Table of ionisation energy and band gap across films that contain indium

The following table gives calculated ionisation energy and band gap for 11 films that contain indium. The calculations used PBE and were carried out in GPAW.

```
crystal          crystal structure                    film  ionisation energy (eV)  band gap (eV)
In2BiSb(11-20)                   –  7 Å, Bi at the surface                   4.390          0.230
AlGaIn2Sb4(010)                 Cm                   6.8 Å                   4.697          0.234
GaIn2SbAs2(010)               Imm2                  19.6 Å                   4.558          0.235
InCuSe2(11-20)                 R3m                   6.2 Å                   4.920          0.360
In4SeS5(100)                    C2                  19.5 Å                   5.970          0.452
Ga3In2P5(010)                   Cm                   6.0 Å                   5.277          0.617
InAs(110)                        –  9 Å, As at the surface                   4.907          0.783
AlInP2(11-20)                  R3m                   8.1 Å                   5.540          1.508
In5As2P3(010)                   Cm                   4.3 Å                   5.280          1.707
In2Se3(100)                   Imm2                   4.2 Å                   5.818          1.760
NaInF4(11-20)                 R-3m                   3.9 Å                   8.473          4.806
```

The table shows a positive tendency between ionisation energy and band gap. A higher ionisation energy mostly comes with a larger band gap. In4SeS5(100) and In5As2P3(010) go against this tendency. The ionisation energy of In4SeS5(100) (5.970 eV) is higher than that of In5As2P3(010) (5.280 eV), yet its band gap (0.452 eV) is smaller than the band gap of In5As2P3(010) (1.707 eV). Splitting the table by whether the crystals contain antimony gives a mean ionisation energy of 4.548 eV for those 3 crystals and 5.773 eV for the rest.